Fermi velocity and density of states near the Fermi level of crystals that contain gallium

FLEUR calculations with LDA (VWN) supplied the Fermi velocity and density of states near the Fermi level of the 9 crystals that contain gallium tabulated below. The crystal structures had been relaxed with PBE before these calculations. The column of mean atomic masses is taken from the formulas and not from the calculations.

| crystal | structure | mean Fermi velocity (×10⁵ m/s) | DOS within 0.2 eV of the Fermi level (states/eV per atom) | mean atomic mass (u) |
|---|---|---|---|---|
| GaCo | CsCl type | 2.5 | 0.643 | 64.33 |
| GaP | P4/mmm | 11.0 | 0.510 | 50.35 |
| TiGa2Ag | Heusler | 2.8 | 0.961 | 73.80 |
| MnGaCo2 | Heusler | 1.9 | 0.604 | 60.63 |
| GaBSbP | Pmm2 | 7.0 | 0.381 | 58.32 |
| LiGaAg2 | Heusler | 11.8 | 0.281 | 73.10 |
| La3Ga | Cu3Au type | 3.1 | 1.363 | 121.61 |
| GaBSbAs | P3m1 | 8.3 | 0.401 | 69.30 |
| GaSn | I-4m2 | 10.8 | 0.541 | 94.22 |

In this set the density of states near the Fermi level is highest for La3Ga (1.363 states/eV per atom) and lowest for LiGaAg2 (0.281 states/eV per atom). A higher Fermi velocity goes, on the whole, with a lower density of states near the Fermi level. Against the trend, La3Ga combines a higher Fermi velocity than MnGaCo2 (3.1 ×10⁵ m/s versus 1.9 ×10⁵ m/s) with a higher density of states near the Fermi level (1.363 states/eV per atom versus 0.604 states/eV per atom).